## Selected crystals that contain silver and their calculated volume per atom, Debye temperature and density

The following table presents the volume per atom, Debye temperature and density of 10 crystals that contain silver, as calculated with PBEsol using VASP. The column for mean atomic mass is derived from the composition of each crystal rather than from the calculations.

| crystal | mean atomic mass (u) | volume per atom (Å³) | elastic Debye temperature (K) | density (g/cm³) |
|---|---|---|---|---|
| AgPd3 (Cu3Au type) | 106.78 | 14.98 | 299.5 | 11.8 |
| CoAg (WC type) | 83.40 | 13.76 | 323.7 | 10.1 |
| NaAg2 (cubic Laves) | 79.58 | 20.14 | 252.9 | 6.6 |
| ScAl2Ag3O6 (C2/m) | 43.21 | 11.75 | 440.4 | 6.1 |
| InAgTeSe (I2_12_12_1) | 107.32 | 30.07 | 166.3 | 5.9 |
| AgTcO4 (I4_1/a) | 44.81 | 13.05 | 197.6 | 5.7 |
| CuAgBr2 (P-4m2) | 82.81 | 25.06 | 128.1 | 5.5 |
| Na4Ag4Te2SeS (I4mm) | 74.14 | 22.51 | 200.2 | 5.5 |
| NaAl2AgSe4 (I-4) | 62.59 | 25.12 | 198.0 | 4.1 |
| K2AgAs (Cmcm) | 65.25 | 29.02 | 192.6 | 3.7 |

The Debye temperature ranges from 128.1 K for CuAgBr2 to 440.4 K for ScAl2Ag3O6. In general, the volume per atom tends to be smaller where the Debye temperature is higher. A counterexample is provided by NaAg2 and AgTcO4. With a Debye temperature of 252.9 K, NaAg2 exceeds the 197.6 K of AgTcO4 in this respect, yet its volume per atom is larger: 20.14 Å³, as opposed to 13.05 Å³ for AgTcO4. For AgTcO4 the Debye temperature is 197.6 K and for Na4Ag4Te2SeS it is 200.2 K, almost the same value, while the volume per atom amounts to 13.05 Å³ for the former and 22.51 Å³ for the latter.

It should be recognized that such calculations cannot determine whether every crystal listed can actually be prepared. Several are known only from theory.